Films that contain sulfur, calculated ionisation energy, surface energy, band gap and mean nearest-neighbour distance

For 7 films that contain sulfur, the ionisation energy, surface energy, band gap and mean nearest-neighbour distance were calculated with PBEsol using VASP. The results are given below.

```
crystal	crystal structure	film	ionisation energy (eV)	surface energy (J/m²)	band gap (eV)	mean nearest-neighbour distance (Å)
GeSnS2(010)	Cm	7.7 Å	4.7	0.243	0.823	2.498
MgHg2S3(11-20)	P3m1	8.2 Å	5.9	0.342	1.329	2.442
PbS(001)	rock salt	8.8 Å	4.4	0.306	0.872	2.854
MgS(11-20)	wurtzite	10.1 Å	6.5	0.608	3.378	2.399
TaAgS3(001)	Pnma	18.4 Å	5.7	0.171	0.393	2.364
LuCuS2(11-20)	P3m1	3.8 Å	5.2	0.658	1.995	2.295
SrS(110)	rock salt	4.2 Å	4.6	0.748	2.754	2.786
```

- The surface energy is mostly higher where the band gap is larger, though not in every case.
- MgS(11-20) and LuCuS2(11-20) run against this tendency: MgS(11-20) has the larger band gap (3.378 eV against 1.995 eV), yet its surface energy is lower (0.608 J/m² against 0.658 J/m²).
- Of the crystals listed, SrS(110) has the highest surface energy (0.748 J/m²) and TaAgS3(001) the lowest surface energy (0.171 J/m²).